We ran LDA calculations in SIESTA for 7 crystals that contain phosphorus, and the table shows the resulting net spin moment per atom, degree of spin polarisation near the Fermi level and density of states near the Fermi level. Structure relaxation was done in an earlier step, using PBE.

```
crystal     structure  net moment per atom (μB)  degree of spin polarisation (%)  DOS within 0.2 eV of the Fermi level (states/eV per atom)
NaMnP          P4/nmm                      0.44                               37                                                      0.593
CrPS2O2          Cmmm                      0.52                               46                                                      0.382
KMnP           P4/nmm                      0.53                               48                                                      0.815
Mn2AlP2          Cmmm                      0.65                               13                                                      0.756
Mn3Ni3SbP2        P-6                      0.77                               53                                                      0.738
FeAuP           P-62m                      0.84                               40                                                      0.910
FeAgP           P-62m                      0.87                               46                                                      0.987
```

As a rule of thumb for this set, the larger the net spin moment per atom, the higher the density of states near the Fermi level, with some exceptions. The trend does not hold for Mn3Ni3SbP2 and KMnP. Mn3Ni3SbP2 has a larger net spin moment per atom than KMnP (0.77 μB and 0.53 μB). Its density of states near the Fermi level of 0.738 states/eV per atom is still lower than the 0.815 states/eV per atom of KMnP.

If you sort by net spin moment per atom, FeAgP comes out on top with 0.87 μB, while NaMnP sits at the bottom with 0.44 μB. The mean net spin moment per atom is 0.60 μB for the 4 crystals that contain manganese and 0.74 μB for all the others.